## Computed maximum shift of a host atom, defect formation energy and outward shift of the neighbours of zirconium vacancies

We calculated the maximum shift of a host atom, defect formation energy and outward shift of the neighbours of 11 zirconium vacancies with MACE-MPA-0. The runs were done in MACE. The table below collects the results.

| crystal | crystal structure | defect | max. shift of a host atom (Å) | defect formation energy (eV) | mean outward shift of neighbours (Å) |
|---|---|---|---|---|---|
| Li2ZrTeO6 | R3 | Zr vacancy, cell of 39 atoms | 2.4 | 15.215 | 0.100 |
| Zr3HfO8 | Pmm2 | Zr vacancy (site 1 of 2), cell of 23 atoms | 0.4 | 15.278 | 0.296 |
| ZrHfO4 | P-4m2 | Zr vacancy, +2.4% biaxial strain in the (001) plane, cell of 23 atoms | 0.4 | 15.271 | 0.361 |
| Zr3Ag | Cu3Au type | Zr vacancy (site 2 of 2), cell of 31 atoms | 0.2 | 1.489 | -0.065 |
| Zr2Ti3N5 | C2/m | Zr vacancy, cell of 29 atoms | 0.2 | 2.824 | 0.021 |
| Zr2SiGeO8 | Cmm2 | Zr vacancy (site 2 of 2), cell of 23 atoms | 0.1 | 14.053 | 0.102 |
| Zr3Hf4Sn | Pmm2 | Zr vacancy (site 1 of 3), cell of 31 atoms | 0.1 | 2.665 | -0.023 |
| ZrHf3C4 | Cmmm | Zr vacancy, cell of 31 atoms | 0.1 | 7.766 | 0.093 |
| ZrTa2C3 | Immm | Zr vacancy, cell of 29 atoms | 0.1 | 5.257 | 0.032 |
| ZrHfN2 | P4/mmm | Zr vacancy, +1% biaxial strain in the (001) plane, cell of 31 atoms | 0.1 | 2.446 | 0.016 |
| ZrCo2Si2 | I4/mmm | Zr vacancy, cell of 24 atoms | 0.0 | 4.149 | -0.001 |

At 0.361 Å, the Zr vacancy in ZrHfO4 shows the largest outward shift of the neighbours of the set. The Zr vacancy in Zr3Ag shows the smallest, with -0.065 Å. A larger outward shift of the neighbours usually goes with a higher defect formation energy in this set. Compare the Zr vacancy in ZrHfO4 with the Zr vacancy in Zr3HfO8. The outward shift of the neighbours is larger for the Zr vacancy in ZrHfO4 (0.361 Å against 0.296 Å). The defect formation energy is lower for the Zr vacancy in ZrHfO4 (15.271 eV against 15.278 eV). The mean outward shift of the neighbours is 0.215 Å over the 4 crystals that contain oxygen. It is 0.010 Å over the remaining crystals. Each defect is neutral. Its energy is computed for atoms exchanged with the pure elements.